This table collects the band gaps of 10 crystals of space group I4_1/amd. The values come from rSCAN calculations carried out in VASP 6.6.1. The structures used here are those obtained by relaxation with PBE. Unlike the other columns, the mean atomic mass requires no calculation, only the formula.

| crystal | band gap (eV) | mean atomic mass (u) |
|---|---|---|
| NaScO2 | 4.006 | 24.99 |
| NbBO4 | 2.937 | 27.95 |
| NaYO2 | 4.866 | 35.97 |
| ZrO2 | 4.401 | 41.07 |
| NaCeO2 | 0.324 | 48.78 |
| NaLuO2 | 4.943 | 57.49 |
| LiIn2Ge2 | 0.000 | 76.37 |
| In2AgGe2 | 0.000 | 96.55 |
| In2CdGe2 | 0.000 | 97.46 |
| NaTl | 0.000 | 113.69 |

The mean atomic mass and the band gap broadly move in opposite directions across the table. An exception is NaLuO2. With a higher mean atomic mass than NbBO4 (57.49 u and 27.95 u), it has the larger band gap (4.943 eV and 2.937 eV). The 6 crystals that contain oxygen have a mean band gap of 3.579 eV, against 0.000 eV for the others.